Using the chgnet package with CHGNet 0.3.0+D3(BJ), we calculated the mean nearest-neighbour distance and density of 11 crystals of space group P3m1. The results are tabulated here. No calculation enters the mean atomic mass, which is fixed by the formula.

| crystal | mean nearest-neighbour distance (Å) | mean atomic mass (u) | density (g/cm³) |
|---|---|---|---|
| SnSeS | 2.64 | 76.6 | 5.43 |
| TiSn2Se4S2 | 2.62 | 73.9 | 5.50 |
| HfSeS | 2.57 | 96.5 | 7.09 |
| In2AsP | 2.57 | 83.9 | 5.22 |
| GeSeS | 2.47 | 61.2 | 4.96 |
| Ga3AlAs4 | 2.44 | 67.0 | 4.94 |
| AlInP2 | 2.42 | 50.9 | 3.79 |
| Al2AsP | 2.38 | 40.0 | 3.11 |
| SiSeS | 2.35 | 46.4 | 4.00 |
| Al5InN6 | 1.90 | 27.8 | 4.12 |
| SiC | 1.88 | 20.0 | 3.24 |

Where the mean atomic mass is higher, the mean nearest-neighbour distance is usually larger too. An exception is HfSeS, whose mean atomic mass of 96.5 u exceeds that of SnSeS (76.6 u), yet whose mean nearest-neighbour distance (2.57 Å) is smaller than that of SnSeS (2.64 Å).